For 8 point defects in crystals that contain antimony, I calculated the distance to the site's neighbours and substitution energy with PBEsol in the unnamed plane-wave code, and the results are in the table below.

| crystal | crystal structure | defect | mean distance to neighbours (Å) | substitution energy (eV) |
|---|---|---|---|---|
| ZrZn4Sb2As2 | P4/mmm | Bi-doped, cell of 36 atoms | 3.04 | 2.56 |
| Cd2Sn2Sb3P | C2 | Pb-doped, cell of 32 atoms | 2.83 | 0.54 |
| In7Sb2As5 | C2/m | S-doped, cell of 28 atoms | 2.81 | -1.36 |
| In3SbTe2 | Immm | P-doped, cell of 30 atoms | 2.79 | 0.68 |
| AlInSbP | R3m | Sn-doped, cell of 28 atoms | 2.68 | 0.48 |
| FeSb3 | Im-3 | Bi-doped, cell of 32 atoms | 2.57 | 0.39 |
| Ga4SnSb2Te | I-42m | P-doped, cell of 32 atoms | 2.41 | 0.23 |
| PbSb2O6 | P-31m | Sn-doped, cell of 54 atoms | 2.07 | 0.78 |

Between the substitution energy and the distance to the site's neighbours there is no clear connection in these results. The 3 crystals that contain indium have a mean substitution energy of -0.07 eV, and the others one of 0.90 eV.

The defects are neutral, and their energies are for atoms exchanged with the pure elements.